Band gaps for a set of crystals of three elements

Listed below are 12 crystals of three elements together with their band gaps, as calculated in VASP at the r2SCAN0 level. We take the structures as relaxed with PBE, a separate method from the one behind the tabulated values. The column of mean atomic masses needs no calculation, since it comes straight from the formula.

| crystal | structure | band gap (eV) | mean atomic mass (u) |
|---|---|---|---|
| LaYO3 | Pnma | 7.5 | 55 |
| HfGeO4 | F-43m | 7.3 | 53 |
| Hf2GeO6 | C222 | 6.9 | 58 |
| HfTiO4 | Pc | 5.5 | 48 |
| LaInO3 | Pnma | 5.2 | 60 |
| ScTaO4 | Cmmm | 5.1 | 48 |
| CaTiO3 | R3m | 4.9 | 27 |
| HfSnO4 | P-4m2 | 4.3 | 60 |
| PdPbF4 | I4/mcm | 4.2 | 65 |
| Sr3SbN | Pm-3m | 1.9 | 80 |
| GaTlTe2 | I4/mcm | 1.9 | 132 |
| Ga2SbP | P-4m2 | 1.8 | 73 |

For the band gap, the extremes are LaYO3 (7.5 eV) and Ga2SbP (1.8 eV), the former being the largest and the latter the smallest. As a general trend, a crystal with a larger band gap tends to have a lower mean atomic mass. One case running against this is LaYO3, whose band gap (7.5 eV) exceeds that of CaTiO3 (4.9 eV) while its mean atomic mass (55 u) is higher than that of CaTiO3 (27 u). The tendency fails too for Hf2GeO6 relative to ScTaO4. The band gap of Hf2GeO6 is larger (6.9 eV and 5.1 eV respectively), but its mean atomic mass is higher (58 u and 48 u respectively). Averaged over the 8 crystals that contain oxygen, the band gap is 5.8 eV. For the remaining crystals it is 2.5 eV.